Table of distance to the site's neighbours, change in volume per atom and substitution energy for hafnium-doped crystals that contain silicon

For 7 hafnium-doped crystals that contain silicon, the distance to the site's neighbours, change in volume per atom and substitution energy given below were calculated with SevenNet-l3i5 using SevenNet.

| crystal | crystal structure | defect | mean distance to neighbours (Å) | change in volume (%) | substitution energy (eV) |
|---|---|---|---|---|---|
| Ti3NbSi8 | Cm | Hf-doped, cell of 24 atoms | 2.7410 | 1.681 | 0.053 |
| W3MoSi8 | P2/m | Hf-doped, cell of 24 atoms | 2.7008 | 1.810 | -0.124 |
| NbPt2Si3 | Pmc2_1 | Hf-doped, cell of 24 atoms | 2.8106 | 1.215 | -0.373 |
| TiSi2 | Fddd | Hf-doped, cell of 36 atoms | 2.7372 | 1.107 | 0.164 |
| Zr4Co7Si6 | Im-3m | Hf-doped, cell of 34 atoms | 2.7540 | -0.238 | 0.008 |
| TiNbSi4 | F222 | Hf-doped, cell of 36 atoms | 2.8905 | 0.930 | 0.075 |
| ScCuSi | P-62m | Hf-doped, cell of 27 atoms | 3.0039 | -0.254 | 0.168 |

Distance to the site's neighbours and change in volume per atom tend to move in opposite directions, a larger distance to the site's neighbours mostly going with a smaller change in volume per atom. The tendency does not hold for Hf-doped Ti3NbSi8 and Hf-doped TiSi2: the distance to the site's neighbours of Hf-doped Ti3NbSi8 is larger (2.7410 Å against 2.7372 Å), while its change in volume per atom is larger (1.681 % against 1.107 %). Of the crystals listed, Hf-doped W3MoSi8 has the largest change in volume per atom (1.810 %) and Hf-doped ScCuSi the smallest change in volume per atom (-0.254 %). All defects are neutral. Their energies are given for atoms exchanged with the pure elements.